A table of outward shift of the neighbours and maximum shift of a host atom for point defects in crystals that contain oxygen

The table below lists the outward shift of the neighbours and maximum shift of a host atom of 9 point defects in crystals that contain oxygen, all calculated with MACE-MPA-0 in MACE.

| crystal | crystal structure | defect | mean outward shift of neighbours (Å) | max. shift of a host atom (Å) |
|---|---|---|---|---|
| SiGeO4 | Pmn2_1 | Si-on-Ge antisite, cell of 48 atoms | −0.1 | 0.09 |
| YPO4 | I4_1/amd | Y vacancy, cell of 35 atoms | 0.1 | 0.09 |
| ZnBe3O4 | I-42m | Zn vacancy, +0.5% biaxial strain in the (001) plane, cell of 31 atoms | 0.1 | 0.10 |
| BaO | NiAs type | O vacancy, cell of 35 atoms | 0.1 | 0.17 |
| ScAlO3 | R-3 | O vacancy, cell of 39 atoms | 0.1 | 0.18 |
| Si3SnO8 | Immm | Si vacancy (site 1 of 2), cell of 35 atoms | 0.2 | 0.31 |
| Zr4HfO10 | I4/m | O vacancy (next to 4 Zr), cell of 44 atoms | 0.2 | 0.47 |
| ZnAl2O4 | spinel | Al vacancy, cell of 27 atoms | 0.2 | 0.21 |
| ScHfTaO6 | P4_2nm | Hf vacancy, cell of 35 atoms | 0.2 | 0.48 |

If you sort the crystals by maximum shift of a host atom, the outward shift of the neighbours generally climbs along with it, if not at every single step.